# Calculated outward shift of the neighbours and defect formation energy of point defects in crystals that contain titanium

Below are 9 point defects in crystals that contain titanium with their outward shift of the neighbours and defect formation energy, all calculated with PBE using VASP.

| crystal | crystal structure | defect | mean outward shift of neighbours (Å) | defect formation energy (eV) |
|---|---|---|---|---|
| ZrTiSi4 | F222 | Si vacancy (next to 9 Si, 3 Ti and 2 Zr), cell of 35 atoms | -0.06 | 2.139 |
| HfTiN2 | Cmmm | Hf vacancy (site 2 of 2), cell of 23 atoms | 0.06 | 2.852 |
| Zr2HfTiSi8 | Cm | Si vacancy (site 2 of 6), cell of 23 atoms | -0.06 | 1.086 |
| Ti4Cr2CN | P-3m1 | N vacancy, cell of 31 atoms | 0.06 | 3.550 |
| Ti2Ni | antifluorite | Ti-on-Ni antisite, cell of 24 atoms | 0.06 | 2.678 |
| TiCu4As2P2 | P4/mmm | As-on-Ti antisite, cell of 36 atoms | 0.06 | 3.559 |
| ZrHfTi2O8 | Cmm2 | O vacancy (site 4 of 4), cell of 23 atoms | 0.15 | 5.668 |
| TiN | I4/mmm | Ti vacancy, +3% biaxial strain in the (001) plane, cell of 31 atoms | 0.06 | 3.529 |
| ZrTi3Si3Ge | Pm | Ti-on-Zr antisite, cell of 32 atoms | -0.05 | 0.306 |

At 5.668 eV, the defect formation energy of the O vacancy in ZrHfTi2O8 is the highest. At 0.306 eV, that of the Ti-on-Zr antisite in ZrTi3Si3Ge is the lowest. Crystals with a larger outward shift of the neighbours mostly have a higher defect formation energy. The Ti-on-Zr antisite in ZrTi3Si3Ge and the Si vacancy in ZrTiSi4 go against it. Although the outward shift of the neighbours of the Ti-on-Zr antisite in ZrTi3Si3Ge (-0.05 Å) is larger than that of the Si vacancy in ZrTiSi4 (-0.06 Å), its defect formation energy (0.306 eV) is lower than the 2.139 eV of the Si vacancy in ZrTiSi4. The 3 crystals that contain silicon have a mean defect formation energy of 1.177 eV, the others one of 3.639 eV. Neutral defects only, with energies for exchange of atoms with the pure elements.